What follows is a table of minimum direct gaps for 11 crystals that contain yttrium, computed with VASP at the PBEsol0 level. The geometries come from an earlier relaxation with PBE and were kept as they were for the present calculations. The mean atomic mass listed here follows from the formula and is therefore independent of the calculations.

\begin{tabular}{lrr}
\hline
crystal & mean atomic mass (u) & minimum direct gap (eV) \\
\hline
YIn2N3 (P-3m1) & 60.09 & 2.4 \\
LaYO3 (P3m1) & 55.16 & 6.7 \\
YScInN3 (I4mm) & 48.45 & 2.4 \\
Y2GaN3 (P3m1) & 48.26 & 2.6 \\
YScGaN3 (I4mm) & 40.93 & 2.1 \\
YScGaN3 (P3m1) & 40.93 & 3.6 \\
YScN2 (P4/mmm) & 40.47 & 1.6 \\
YScAlN3 (I4mm) & 33.81 & 2.3 \\
Y2Si2O7 (C2/m) & 31.45 & 7.1 \\
YScAl2O6 (P-3m1) & 28.38 & 6.4 \\
YVSi2O8 (I-4m2) & 27.00 & 2.8 \\
\hline
\end{tabular}

There is no evident connection between the mean atomic mass and the minimum direct gap of the crystals listed here. In the series YScAlN3 2.3 eV, YScGaN3 (I4mm) 2.1 eV, YScInN3 2.4 eV, where only one element changes as it moves down its group, the minimum direct gap does not change in one direction throughout.

It should be kept in mind that calculations like these cannot tell whether all of the crystals can be made, and some of them have so far existed only on paper.